Data on volume per atom, maximum zone-centre phonon frequency without LO shift, minimum optical phonon frequency and density for crystals that contain oxygen

For 18 crystals that contain oxygen, the table reports volume per atom, maximum zone-centre phonon frequency without LO shift, minimum optical phonon frequency and density. All entries come from MACE-MPA-0 calculations run in MACE.

```
crystal           structure  volume per atom (Å³)  max. phonon at Γ, no LO shift (cm⁻¹)  min. optical phonon at Γ (cm⁻¹)  density (g/cm³)
ZnCdSnO4               Imma                 13.32                                562.20                               56            6.419
LuInSi2O7                C2                 12.58                               1076.14                               99            5.494
CuBiO2                 P4mm                 15.43                                419.88                              111            8.191
Na2NbVO6              Fm-3m                 11.83                                889.65                             −229            4.013
La2TiInO6            P4/mmm                 13.40                                779.63                             −158            6.650
Co2Cu3O5               R-3m                  9.65                                418.98                             −162            6.685
W2SiGeO8               P3m1                 23.09                               1050.14                              −77            3.575
Ca2TiSnO6               R3m                 12.74                                806.91                             −212            4.466
RbLaPdO3               Imm2                 16.42                                505.03                             −100            6.384
DyGaO3                  R3c                 11.69                                642.83                              117            7.962
InB3O6                   C2                 12.48                               1422.56                              123            3.238
Y2TaN3O                Immm                 13.79                                797.07                             −161            7.171
AlAuSeO              P4/nmm                 16.90                                493.90                               22            7.835
KScPb2O6               Amm2                 15.82                                594.53                              −59            6.238
Nb2O5                  Pmmn                 14.72                                930.70                               40            4.284
Ga2CO                  R-3m                 10.60                                377.46                             −228            6.560
LaCeO3                 P3m1                 15.90                                373.96                               83            6.832
BaRuO3     cubic perovskite                 13.42                                437.77                              124            7.088
```

Crystals with a higher density mostly have a lower maximum zone-centre phonon frequency without LO shift, though there are exceptions. DyGaO3 and Ga2CO run against this tendency: DyGaO3 has the higher density of the two (7.962 g/cm³ against 6.560 g/cm³), yet its maximum zone-centre phonon frequency without LO shift is higher (642.83 cm⁻¹ against 377.46 cm⁻¹).

Negative entries in the phonon table denote imaginary frequencies, which indicate that the structure is not stable in this form.